**Computed values of formation energy, band gap and effective electron mass for crystals that contain caesium**

For 13 crystals that contain caesium, the formation energy, band gap and effective electron mass were calculated with r2SCAN, using GPAW 26.7.0, and are given below.

| crystal | structure | formation energy (eV/atom) | band gap (eV) | electron mass (mₑ) |
|---|---|---|---|---|
| CsK3Ti2Ag4Te8 | Amm2 | -0.8381 | 1.069 | 1.017 |
| Cs3AgGe4 | Pmmn | -0.2732 | 1.153 | 0.635 |
| Cs3SbAsI9 | P3m1 | -1.1523 | 1.631 | 0.290 |
| Cs5KS6 | Amm2 | -1.1436 | 1.881 | 0.584 |
| Cs3RbH4 | Pm-3m | -0.2550 | 2.189 | 0.495 |
| CsAu2Cl3 | Cmcm | -0.8338 | 2.251 | 0.687 |
| CsAg2Cl3 | Cmcm | -1.1632 | 2.808 | 0.478 |
| CsTl3Sn2Cl12 | P-4m2 | -1.3796 | 3.014 | 0.518 |
| CsMo2BiO8 | P-3m1 | -2.0495 | 3.814 | 1.604 |
| Cs2SiCl6 | Fm-3m | -1.8032 | 3.849 | 0.671 |
| CsRbAl2As2O7 | Imm2 | -2.2807 | 4.112 | 1.097 |
| CsCl | rock salt | -2.2455 | 5.503 | 0.422 |
| CsKF2 | P4/mmm | -2.8222 | 5.732 | 0.490 |

Within this table, no clear connection was found between the band gap of a crystal and its effective electron mass. Of the crystals in the table, CsMo2BiO8 had the largest effective electron mass, at 1.604 mₑ, and Cs3SbAsI9 the smallest, at 0.290 mₑ. Calculations of this kind did not show whether all of these crystals can be made, and some of them exist only on paper.